Table of electron affinity, band gap and ionisation energy for films that contain aluminium

The table lists the electron affinity, band gap and ionisation energy of 9 films that contain aluminium. All values were calculated with PBE in the unnamed plane-wave code.

| crystal | crystal structure | film | electron affinity (eV) | band gap (eV) | ionisation energy (eV) |
|---|---|---|---|---|---|
| AlN(110) | zinc blende | 18.6 Å | 2.90 | 2.74 | 5.64 |
| Al2O3(10-11) | R-3c | 4.0 Å | 3.63 | 3.42 | 7.05 |
| Al5As3P2(11-20) | R3m | 6.0 Å | 5.06 | 0.36 | 5.42 |
| Al4Ga6Sb5P5(11-20) | – | 9 Å, P at the surface | 4.47 | 0.49 | 4.96 |
| AlGaIn2N4(11-20) | P3m1 | 5.1 Å | 4.57 | 0.59 | 5.17 |
| Al2TeC(11-20) | R3m | 10.8 Å | 3.97 | 0.62 | 4.60 |
| AlGaIn2Sb4(010) | Cm | 9.1 Å | 3.89 | 0.76 | 4.64 |
| AlBN2(010) | Pmc2_1 | 15.1 Å | 3.10 | 2.12 | 5.22 |
| AlInP2(11-20) | R3m | 12.1 Å | 4.11 | 1.34 | 5.45 |

Al2O3(10-11) has the largest band gap in the table, at 3.42 eV. Al5As3P2(11-20) has the smallest, at 0.36 eV. The band gap tends to fall as the electron affinity rises. It is mostly smaller where the electron affinity is larger.

Al2O3(10-11) and AlN(110) break the tendency. With 3.63 eV, the electron affinity of Al2O3(10-11) is larger than the 2.90 eV of AlN(110). Its band gap, 3.42 eV, is larger than the 2.74 eV of AlN(110). Of the crystals listed, 3 contain gallium. Their band gap averages 0.61 eV, against 1.77 eV for the others.